**Values of elastic constant C13 and bulk modulus in crystals of three elements**

The following table gives calculated elastic constant C13 and bulk modulus for 15 crystals of three elements. The calculations used PET-OMat-S+D3(BJ) as implemented in UPET.

| crystal | structure | C13 (GPa) | bulk modulus (GPa) |
|---|---|---|---|
| YScN2 | P-4m2 | 117 | 128.26 |
| ZnCdO2 | P3m1 | 91 | 109.56 |
| Si3SnC4 | P3m1 | 61 | 181.87 |
| Mg2SeS | P-4m2 | 47 | 53.58 |
| Zn2TeSe | I-42d | 45 | 54.70 |
| Cd2TeS | I-42d | 42 | 46.92 |
| ZnHg2Te3 | I-4m2 | 37 | 41.99 |
| Cd2TeS | P3m1 | 35 | 47.10 |
| Bi3Te2S | P-3m1 | 30 | 38.73 |
| HgSnS3 | R-3 | 22 | 45.82 |
| YPS4 | I-4 | 20 | 29.31 |
| Sn3SeS5 | P3m1 | 19 | 37.04 |
| MoSeS | R3m | 18 | 59.84 |
| Cd2AsBr | R3m | 12 | 28.45 |
| CdPbTe2 | R3m | 10 | 17.14 |

Where the elastic constant C13 is higher, the bulk modulus is usually higher too. Take ZnHg2Te3 and MoSeS. The elastic constant C13 of ZnHg2Te3 is higher, 37 GPa against 18 GPa, but its bulk modulus, 41.99 GPa, is lower than that of MoSeS, 59.84 GPa. YScN2 shows the highest elastic constant C13 in the table (117 GPa), while CdPbTe2 shows the lowest elastic constant C13 (10 GPa).